**Crystals that contain antimony and their formation energy and mean nearest-neighbour distance**

The formation energy and mean nearest-neighbour distance given below for 16 crystals that contain antimony were obtained from PET-MAD-S 1.6 calculations performed with UPET 0.3.1. The mean atomic mass requires no calculation, being determined by the composition of each crystal.

| crystal | formation energy (eV/atom) | mean atomic mass (u) | mean nearest-neighbour distance (Å) |
|---|---|---|---|
| Cu3SbS4 (I-43m) | 0.2058 | 55.1 | 2.48 |
| Ag2Au2PdSb (P-4m2) | 0.1502 | 139.6 | 2.77 |
| B4Sb2AsP (P-42m) | 0.1023 | 49.1 | 2.09 |
| GaB2SbAs2 (P3m1) | 0.0393 | 60.5 | 2.15 |
| CuAgPdSb (F-43m) | 0.0091 | 99.9 | 2.80 |
| AlIn3Sb3As (Pmmm) | -0.0423 | 101.5 | 2.87 |
| AlGa3In2Sb6 (Cm) | -0.2141 | 99.7 | 2.69 |
| GaIn2Sb2P (P3m1) | -0.2377 | 95.6 | 2.62 |
| Ga5Sb3P2 (Imm2) | -0.2966 | 77.6 | 2.46 |
| In4SbAs2P (P3m1) | -0.3088 | 95.2 | 2.63 |
| AlGa3Sb2As2 (P3m1) | -0.3309 | 78.7 | 2.51 |
| PdSbTe (P2_13) | -0.3702 | 118.6 | 2.73 |
| Al2Ga2SbAs3 (C2) | -0.4366 | 67.5 | 2.49 |
| Li6BiSb (P-6m2) | -0.6872 | 46.5 | 2.73 |
| Y2CuAuSb4 (P-4m2) | -0.6965 | 115.7 | 2.94 |
| YPd2Sb2 (P4/nmm) | -0.7671 | 109.1 | 2.75 |

Across the table, the mean nearest-neighbour distance is largest for Y2CuAuSb4 (2.94 Å) and smallest for B4Sb2AsP (2.09 Å). On the whole, the mean nearest-neighbour distance tends to be larger where the mean atomic mass is higher. The trend does not hold for Ga5Sb3P2 and Li6BiSb. The mean atomic mass is higher for Ga5Sb3P2 (77.6 u) than for Li6BiSb (46.5 u), but the mean nearest-neighbour distance of Ga5Sb3P2, 2.46 Å, is smaller than the 2.73 Å of Li6BiSb. A comparison of PdSbTe with CuAgPdSb gives a further counter-example. Despite its higher mean atomic mass (118.6 u, against 99.9 u for CuAgPdSb), PdSbTe shows a mean nearest-neighbour distance of 2.73 Å, which is smaller than the value of 2.80 Å obtained for CuAgPdSb.

These results do not establish that every crystal considered can be produced, and a number of them remain purely hypothetical.